Table 1 lists the density, volume per atom and Fermi velocity of 10 crystals of space group P-6m2, calculated at the r2SCAN level with VASP 6.6.1. Only the mean atomic mass is derived from the formula, not from the calculations.

```
crystal  density (g/cm³)  volume per atom (Å³)  mean atomic mass (u)  mean Fermi velocity (×10⁵ m/s)
WMoN2             12.694                10.066                    77                            6.34
HfNb3              9.835                19.300                   114                            3.84
VWC2               9.459                11.358                    65                            4.92
TaCdSe2            8.010                23.389                   113                            4.46
TiTaSi2            7.698                15.369                    71                            7.03
Nb2AsP             7.154                16.928                    73                            3.40
ZrGeN2             6.231                12.784                    48                            2.68
GaBC               4.719                10.829                    31                            7.81
Ti2SiGe            4.661                17.497                    49                            4.13
Ti2CN              4.363                11.586                    30                            4.59
```

At 12.694 g/cm³, the density of WMoN2 is the highest in the table. That of Ti2CN, 4.363 g/cm³, is the lowest. Across the table, mean atomic mass and density broadly rise together.

One departure from this trend involves Nb2AsP and VWC2: although the mean atomic mass of Nb2AsP is higher (73 u versus 65 u), its density, 7.154 g/cm³, is lower than that of VWC2, 9.459 g/cm³. Nb2AsP is less dense than VWC2 even though its atoms are heavier on average. The reason is the volume per atom, 16.928 Å³ for Nb2AsP against 11.358 Å³ for VWC2, which enters the density as the divisor of the mean atomic mass. Of the crystals in the table, 3 contain titanium. Their mean density is 5.574 g/cm³, whereas that of the others is 8.300 g/cm³.